# Table of change in volume per atom, distance to the site's neighbours and substitution energy: calcium-doped crystals

Listed below are 9 calcium-doped crystals together with their change in volume per atom, distance to the site's neighbours and substitution energy. The values come from PBE calculations performed in Quantum ESPRESSO.

```
crystal,crystal structure,defect,change in volume (%),mean distance to neighbours (Å),substitution energy (eV)
Cs2NaInF6,Fm-3m,"Ca-doped, cell of 40 atoms",1.4,2.3053,-0.854
MgCdC2O6,R-3,"Ca-doped, cell of 40 atoms",3.7,2.3074,-0.874
LaY2ScO6,R3,"Ca-doped, cell of 30 atoms",0.4,2.3424,3.733
YCrO4,I4_1/a,"Ca-doped, cell of 24 atoms",1.0,2.4530,1.636
Sr3Ti2O7,I4/mmm,"Ca-doped, cell of 24 atoms",-0.9,2.7609,0.320
K2TaNbO6,Fm-3m,"Ca-doped, cell of 30 atoms",-0.2,2.7906,-1.792
RbBr,Immm,"Ca-doped, +3% biaxial strain in the (110) plane, cell of 32 atoms",-0.3,3.0027,1.262
SrGe2,CdI2 type,"Ca-doped, cell of 27 atoms",-0.9,3.1524,0.160
LaIn3,Cu3Au type,"Ca-doped, cell of 32 atoms",-0.3,3.3621,0.808
```

Of all entries, Ca-doped LaY2ScO6 shows the highest substitution energy (3.733 eV). At the other end stands Ca-doped K2TaNbO6, with -1.792 eV. Comparing the substitution energy with the change in volume per atom across the table reveals no consistent pattern.

The defect energies are for neutral defects, with atoms exchanged with the pure elements.